**Calculated change in volume per atom, distance to the site's neighbours and density of states near the Fermi level for point defects in crystals that contain aluminium**

Each row of the table is one of 9 point defects in crystals that contain aluminium. The columns hold change in volume per atom, distance to the site's neighbours and density of states near the Fermi level, and these were computed in the unnamed code with HISS.

| crystal | crystal structure | defect | change in volume (%) | mean distance to neighbours (Å) | DOS within 0.4 eV of the Fermi level (states/eV per atom) |
|---|---|---|---|---|---|
| Al5Mo | P6_322 | V-doped, cell of 36 atoms | -0.293 | 2.747 | 0.139 |
| TiAlCu2 | Heusler | Ag-doped, cell of 32 atoms | 1.457 | 2.679 | 0.300 |
| NbAl3 | I4/mmm | As-doped, cell of 36 atoms | 0.011 | 2.816 | 0.157 |
| TiAl3 | I4/mmm | 8.33% In | 2.966 | 2.897 | 0.273 |
| AlRu | CsCl type | Ta-doped, cell of 32 atoms | 1.706 | 2.757 | 0.330 |
| Al | fcc | Bi-doped, cell of 36 atoms | 3.206 | 2.992 | 0.333 |
| MnAl12 | Im-3 | Re-doped, cell of 52 atoms | 0.870 | 2.687 | 0.202 |
| Nb2Al3Cu | P6_3/mmc | 16.7% Pd | 0.595 | 2.501 | 0.215 |
| AlCuPt2 | P4/mmm | Si-doped, cell of 32 atoms | -0.259 | 2.673 | 0.171 |

The highest density of states near the Fermi level in this set belongs to Bi-doped Al, and the lowest density of states near the Fermi level belongs to V-doped Al5Mo. Their values are 0.333 states/eV per atom and 0.139 states/eV per atom. Most crystals with a larger change in volume per atom also have a higher density of states near the Fermi level. This is a tendency, not a strict rule. The tendency does not hold everywhere. Take As-doped NbAl3 and Si-doped AlCuPt2. The change in volume per atom of As-doped NbAl3 is 0.011 % and that of Si-doped AlCuPt2 is -0.259 %, so As-doped NbAl3 has the larger change in volume per atom. Even so, the density of states near the Fermi level of As-doped NbAl3 is lower than that of Si-doped AlCuPt2, 0.157 states/eV per atom compared with 0.171 states/eV per atom.